## Longitudinal speed of sound and transverse speed of sound for a set of crystals of space group P4/mmm

This entry covers 12 crystals of space group P4/mmm. Their longitudinal speed of sound and transverse speed of sound were calculated with PET-OMat-S, using UPET 0.3.1.

| crystal | longitudinal speed of sound (km/s) | transverse speed of sound (km/s) |
|---|---|---|
| ReMoO6 | 8.33 | 4.911 |
| La2VAlO6 | 6.77 | 3.735 |
| Mn2AlCo4Ge | 6.71 | 3.628 |
| Ti2VSi | 6.29 | 2.871 |
| TaCrN2 | 6.09 | 3.047 |
| TaRu6W | 5.75 | 3.133 |
| Al4CuIr | 5.49 | 2.831 |
| TiTaPb2O6 | 5.42 | 2.858 |
| GaAlAs2 | 4.73 | 2.479 |
| NiAgIr2 | 4.53 | 2.237 |
| TiTa2Mo3 | 4.50 | 1.579 |
| GaSnTe2 | 3.28 | 1.676 |

The highest transverse speed of sound here is 4.911 km/s, for ReMoO6. The lowest is 1.579 km/s, for TiTa2Mo3. In this table, the longitudinal speed of sound tends to be higher where the transverse speed of sound is higher. Compare TaRu6W with Ti2VSi. The transverse speed of sound of TaRu6W is higher, at 3.133 km/s versus 2.871 km/s. Its longitudinal speed of sound, at 5.75 km/s versus 6.29 km/s, is lower all the same. Split the table into the 3 crystals that contain oxygen and the rest. The mean transverse speed of sound is 3.835 km/s for the first group and 2.609 km/s for the second.